### Ionisation energy, electron affinity and band gap across single layers that contain tellurium

The table lists the ionisation energy, electron affinity and band gap of 8 single layers that contain tellurium, all calculated with PBE+D4 in VASP. Before these calculations, the crystal structures had been relaxed with PBE+D3(BJ).

| crystal | ionisation energy (eV) | electron affinity (eV) | band gap (eV) |
|---|---|---|---|
| BiSb3Te4Se2 | 4.99 | 4.3 | 0.70 |
| Bi2Te2Se | 5.35 | 4.4 | 0.91 |
| CuTe2Cl | 5.00 | 4.1 | 0.86 |
| Bi3SbTe6 | 5.24 | 4.3 | 0.92 |
| Bi2Sb2Te3Se3 | 5.24 | 4.5 | 0.72 |
| BiSbTe3 | 5.11 | 4.2 | 0.89 |
| GaTe | 5.32 | 3.8 | 1.52 |
| Sb2Te3 | 4.90 | 4.1 | 0.75 |

Of all entries, GaTe shows the largest band gap (1.52 eV), while BiSb3Te4Se2 shows the smallest (0.70 eV). On the whole, the ionisation energy grows with the band gap: where the band gap is larger, the ionisation energy is mostly higher too. One exception involves CuTe2Cl and Bi2Sb2Te3Se3. Although CuTe2Cl has the larger band gap, with 0.86 eV against 0.72 eV, its ionisation energy of 5.00 eV is lower than that of Bi2Sb2Te3Se3, 5.24 eV. Of the crystals in the table, 5 contain antimony. Their mean band gap is 0.80 eV, against 1.10 eV for the remainder.